**Calculated Young's modulus and minimum optical phonon frequency of crystals that contain chromium**

The table lists the Young's modulus and minimum optical phonon frequency of 8 crystals that contain chromium, calculated with MACE-MPA-0 in MACE.

| crystal | structure | Young's modulus (GPa) | min. optical phonon at Γ (cm⁻¹) |
|---|---|---|---|
| ZrCrCu6 | Pmm2 | 112 | 100.17 |
| Cr3Fe3Ge2 | P-6m2 | 144 | 61.97 |
| TaCrN2 | P-6 | 156 | 70.55 |
| Ta3Cr5 | P4/mmm | 223 | 52.51 |
| CrBe2Co | Heusler | 239 | 164.30 |
| Cr3FeSi4 | R3 | 263 | 143.41 |
| TaCrWN3 | P3m1 | 318 | 90.84 |
| Nb3CrMoN5 | P3m1 | 363 | 76.15 |

Ta3Cr5 sits at the bottom of the minimum optical phonon frequency range with 52.51 cm⁻¹, and CrBe2Co at the top with 164.30 cm⁻¹. The table shows no clear relation between minimum optical phonon frequency and Young's modulus. The mean minimum optical phonon frequency is 71.30 cm⁻¹ among the 3 crystals that contain tantalum and 109.20 cm⁻¹ among the rest.